Results for crystals that contain selenium: mean nearest-neighbour distance, band gap, formation energy and longitudinal speed of sound

For 12 crystals that contain selenium, the mean nearest-neighbour distance, band gap, formation energy and longitudinal speed of sound were calculated with PBEsol using the unnamed plane-wave code. The results are tabulated below.

| crystal | mean nearest-neighbour distance (Å) | band gap (eV) | formation energy (eV/atom) | longitudinal speed of sound (km/s) |
|---|---|---|---|---|
| SnPb3Te2Se2 (R3m) | 3.07 | 0.19 | -0.43 | 3.339 |
| InAgTeSe (P1) | 2.77 | 0.00 | -0.24 | 3.611 |
| Ge3TeSeS (P3m1) | 2.68 | 0.37 | -0.19 | 3.930 |
| CaMgSe2 (C2/m) | 2.67 | 2.07 | -1.53 | 4.261 |
| HgCdSe2 (Cm) | 2.64 | 0.00 | -0.38 | 3.220 |
| Th4SeS3O4 (I4mm) | 2.58 | 0.82 | -3.08 | 5.047 |
| MgCdSeS (Cm) | 2.51 | 1.50 | -0.96 | 4.287 |
| ZnHgSe2 (Cm) | 2.50 | 0.00 | -0.41 | 3.444 |
| Zn3Al3Sb2AsSe3 (Cm) | 2.47 | 0.47 | -0.43 | 4.601 |
| ZnSe (R3m) | 2.44 | 1.26 | -0.67 | 4.379 |
| GaCd2AgSeS3 (Cm) | 2.39 | 0.75 | -0.56 | 4.161 |
| MgCuAgSiSe4 (I-4) | 2.39 | 0.66 | -0.49 | 4.239 |

Of the crystals in the table, Th4SeS3O4 had the highest longitudinal speed of sound (5.047 km/s) and HgCdSe2 the lowest longitudinal speed of sound (3.220 km/s). A higher longitudinal speed of sound tended to go with a larger band gap in this table. Th4SeS3O4 and CaMgSe2 were one exception. Although Th4SeS3O4 had the higher longitudinal speed of sound (5.047 km/s, against 4.261 km/s for CaMgSe2), its band gap of 0.82 eV was smaller than the 2.07 eV of CaMgSe2. Although the longitudinal speed of sound was almost equal for CaMgSe2 and MgCuAgSiSe4 (4.261 km/s, 4.239 km/s), the band gap was 2.07 eV for CaMgSe2 and 0.66 eV for MgCuAgSiSe4. Averaged over the 3 crystals that contain tellurium, the longitudinal speed of sound was 3.627 km/s, against 4.182 km/s for the rest. Calculations like these do not tell whether a crystal can be made. Some of the crystals listed exist only on paper.